The table covers 6 single layers. For each one it lists the in-plane Young's modulus and minimum direct gap, as calculated in VASP with RPBE.

```
crystal  in-plane Young's modulus (N/m)  minimum direct gap (eV)
CaBr2                                20                    5.328
PbBr2                                15                    3.276
CdBr2                                19                    3.208
SnO                                  51                    2.149
WS2                                 134                    1.746
WTe2                                 81                    0.992
```

If we sort the table by minimum direct gap, CaBr2 comes out on top with 5.328 eV and WTe2 at the bottom with 0.992 eV. Here in-plane Young's modulus and minimum direct gap tend to go in opposite directions: where the in-plane Young's modulus is higher, the minimum direct gap is mostly smaller. CaBr2 and PbBr2 run against this: CaBr2 has the higher in-plane Young's modulus (20 N/m against 15 N/m), yet its minimum direct gap is larger (5.328 eV against 3.276 eV). The mean minimum direct gap is 3.937 eV for the 3 crystals that contain bromine and 1.629 eV for all the others.